**On the defect formation energy and outward shift of the neighbours of antimony vacancies**

Calculated values of the defect formation energy and outward shift of the neighbours are given below for 9 antimony vacancies. They were obtained with PBEsol, using VASP 6.6.1.

```
crystal      crystal structure                                                                 defect  defect formation energy (eV)  mean outward shift of neighbours (Å)
TaFeSb                   I-4m2  Sb vacancy, −0.5% biaxial strain in the (001) plane, cell of 23 atoms                          6.04                                −0.003
Co2Sb                   P4/nmm                                           Sb vacancy, cell of 23 atoms                          2.96                                −0.080
CsSb2Se4                   P-1                             Sb vacancy (5-fold site), cell of 27 atoms                          2.05                                −0.204
Al6GaSb7                 I-4m2                             Sb vacancy (site 1 of 4), cell of 27 atoms                          2.65                                −0.253
InSbTe3                      –                                    Sb vacancy, sheet, cell of 19 atoms                          1.96                                −0.302
Ga2InSb3                    Cm                             Sb vacancy (site 3 of 6), cell of 23 atoms                          1.74                                −0.334
AlGa4Sb3As2                R3m                   Sb vacancy (next to 1 Al and 3 Ga), cell of 29 atoms                          2.72                                −0.412
AlBSb2                     R3m                    Sb vacancy (next to 3 Al and 1 B), cell of 27 atoms                          0.93                                −0.435
Sb4Te3Se3                    –                      Sb vacancy (site 2 of 4), sheet, cell of 19 atoms                          1.65                                −0.450
```

- The outward shift of the neighbours and the defect formation energy are broadly related in the same sense, a larger outward shift of the neighbours usually going with a higher defect formation energy.
- Comparison of the Sb vacancy in CsSb2Se4 with the Sb vacancy in AlGa4Sb3As2 shows a departure from this pattern. The outward shift of the neighbours of the Sb vacancy in CsSb2Se4 is larger (−0.204 Å compared with −0.412 Å), whereas its defect formation energy is lower (2.05 eV compared with 2.72 eV).
- The 3 crystals that contain aluminium have a mean outward shift of the neighbours of −0.367 Å, while the mean for the remaining crystals is −0.229 Å.

Only neutral defects are considered, and the atoms added or removed are exchanged with the pure elements.